Change in volume per atom and distance to the site's neighbours of point defects in crystals that contain zinc

For 13 point defects in crystals that contain zinc, change in volume per atom and distance to the site's neighbours were calculated with SevenNet-l3i5 in SevenNet 0.13.0 and are tabulated below.

```
crystal     crystal structure                                                               defect  change in volume (%)  mean distance to neighbours (Å)
ZrZnNi4                 F-43m                                           Sc-doped, cell of 24 atoms                −0.334                             2.83
Zn2CdTe3               P6_3mc                                           Al-doped, cell of 36 atoms                 0.110                             2.69
Mg2ZnSe2S               I-4m2                                                               20% As                 1.978                             2.69
ZnTe              zinc blende                                           Al-doped, cell of 32 atoms                −0.224                             2.67
Cu2ZnSnSe4                I-4  Cd-doped, +2.4% biaxial strain in the (001) plane, cell of 32 atoms                 1.871                             2.66
Cu2ZnSnS4                 I-4                                           In-doped, cell of 32 atoms                −0.038                             2.49
ZnAl3C3                   R3m                                                               25% Cd                 1.942                             2.36
MgZnO2                   R-3m   Cl-doped, −3% biaxial strain in the (0001) plane, cell of 28 atoms                 3.625                             2.33
ScZnInO4                  R3m                                            F-doped, cell of 28 atoms                 1.736                             2.30
ZnSiP2                   P3m1                                                             11.1% Cu                −1.209                             2.24
ZnAl2O4                spinel                                           Cd-doped, cell of 56 atoms                 2.178                             2.23
MgZnCdO3                P-3m1                                                               25% Ga                 0.589                             2.09
MgZn3O4                    Pm                                           Ga-doped, cell of 32 atoms                 0.186                             1.90
```

The distance to the site's neighbours ranges from 1.90 Å for Ga-doped MgZn3O4 to 2.83 Å for Sc-doped ZrZnNi4. Sorting by change in volume per atom reveals no consistent pattern in the distance to the site's neighbours. Crystals that contain oxygen (5 in total) average 2.17 Å in distance to the site's neighbours, the others 2.58 Å.